Comparing net spin moments per atom across crystals that contain platinum

This table lists the net spin moments per atom of 6 crystals that contain platinum. The values were calculated with PBEsol in VASP. These calculations start from structures that had already been relaxed with PBE. The mean atomic mass depends only on the chemical formula. It is therefore not a calculated property.

\begin{tabular}{lrrr}
\hline
crystal & structure & mean atomic mass (u) & net moment per atom (μB) \\
\hline
Pt3RhO8 & P2/m & 68.01 & 0.057 \\
Al2CoPt & P4/mmm & 76.99 & 0.188 \\
MnFeNi5Pt & Pmmm & 74.92 & 1.224 \\
Ni12PdPt2 & C2/m & 80.06 & 0.586 \\
FePt2Re & Pmmm & 158.05 & 0.000 \\
Fe2NiPdPt2 & P1 & 111.16 & 1.268 \\
\hline
\end{tabular}

- Among these crystals, the net spin moment per atom is largest for Fe2NiPdPt2, with 1.268 μB. It is smallest for FePt2Re, with 0.000 μB.
- Knowing the net spin moment per atom of a crystal in this table does not help much to guess its mean atomic mass.
- I split the table into two groups. The 3 crystals that contain nickel have a mean net spin moment per atom of 1.026 μB. For the rest, the mean is 0.082 μB.